## Table of lattice parameter a, density and band gap for crystals of space group C2/m that contain oxygen

In this exercise we work with 6 crystals of space group C2/m that contain oxygen, whose lattice parameter a, density and band gap were computed at the BLYP level in SIESTA. Mean atomic masses need no calculation of this kind, since they follow from the formula.

```
crystal,mean atomic mass (u),a (Å),density (g/cm³),band gap (eV)
IrRu3O8,52,9.16,7.755,0.0
V2CuO6,29,9.78,3.594,0.5
Ga4GeO8,37,12.58,5.162,1.5
Nb2O5,38,13.15,4.273,2.0
V2CdO6,34,10.40,3.781,2.4
CaV2O6,26,10.63,2.802,2.6
```

If the rows are compared pairwise, the one with the larger band gap usually has the lower density. Against the tendency, Nb2O5 combines a larger band gap than V2CuO6 (2.0 eV against 0.5 eV) with a density that is higher (4.273 g/cm³ against 3.594 g/cm³). Reading down the column, CaV2O6 has the largest band gap, 2.6 eV, and IrRu3O8 the smallest, 0.0 eV.

Usually the band gaps obtained with BLYP fall below the measured ones.